Computed bulk moduli of crystals that contain zinc

Collected below are the bulk moduli of 10 crystals that contain zinc, obtained from LDA calculations carried out with the unnamed plane-wave code. The mean atomic mass is not a calculated result. It follows directly from the chemical formula.

```
crystal         structure  bulk modulus (GPa)  mean atomic mass (u)
ZnSnSb2             I-42d                  52                106.90
ZnSnSb2             P-4m2                  52                106.90
LaZnSbO            P4/nmm                  69                 85.51
ZnSe                F-43m                  72                 72.18
ZnSnP2              I-42d                  78                 61.51
ZnSiAs2             I-42d                  81                 60.83
RbZnF3   cubic perovskite                  95                 41.57
MgZnO2               P3m1                 143                 30.42
CuZn            CsCl type                 154                 64.46
NiZn                Pm-3m                 192                 62.04
```

Crystals with a higher mean atomic mass tend to have a lower bulk modulus. The tendency is not without exceptions. Thus CuZn has a higher mean atomic mass than ZnSiAs2 (64.46 u against 60.83 u), yet its bulk modulus is higher: 154 GPa compared with 81 GPa. Despite an almost equal mean atomic mass, 60.83 u for ZnSiAs2 and 62.04 u for NiZn, the two crystals show a distinctly different bulk modulus: 81 GPa and 192 GPa, respectively.